# Maximum zone-centre phonon frequency without LO shift, elastic constant C12, elastic constant C44 and shear modulus of crystals of space group P4/mmm

For 12 crystals of space group P4/mmm, maximum zone-centre phonon frequency without LO shift, elastic constant C12, elastic constant C44 and shear modulus were calculated with PET-MAD-S 1.6, using UPET. The table gives the results.

| crystal | max. phonon at Γ, no LO shift (cm⁻¹) | C12 (GPa) | C44 (GPa) | shear modulus (GPa) |
|---|---|---|---|---|
| Rb2CdPbBr6 | 172 | 8.3 | 5.2 | 10 |
| Ta3Nb | 176 | 94.2 | 40.3 | 29 |
| LuIn2Si | 176 | 50.7 | 27.9 | 31 |
| BaSrCl4 | 206 | 31.2 | 9.4 | 14 |
| NaCuBr2 | 220 | 31.4 | 12.1 | 14 |
| Cd6TeSe2S3 | 221 | 50.2 | 28.5 | 31 |
| CuIr2W | 223 | 83.9 | 169.5 | 117 |
| HfAl | 291 | 64.8 | 97.3 | 62 |
| Al2PtRu | 338 | 115.7 | 122.4 | 112 |
| NbAlRu2 | 370 | 135.9 | 90.3 | 112 |
| Sr2VInO6 | 807 | 93.2 | 69.2 | 87 |
| SnPbB12 | 1274 | 42.8 | 45.4 | 80 |

As a rule, where the maximum zone-centre phonon frequency without LO shift is higher, the shear modulus is higher too. The tendency does not always hold. For SnPbB12, the maximum zone-centre phonon frequency without LO shift is higher than for CuIr2W (1274 cm⁻¹ against 223 cm⁻¹), and still its shear modulus is lower (80 GPa against 117 GPa). The maximum zone-centre phonon frequency without LO shift of Cd6TeSe2S3 (221 cm⁻¹) hardly differs from that of CuIr2W (223 cm⁻¹). Their shear modulus, at 31 GPa and 117 GPa, differs a good deal.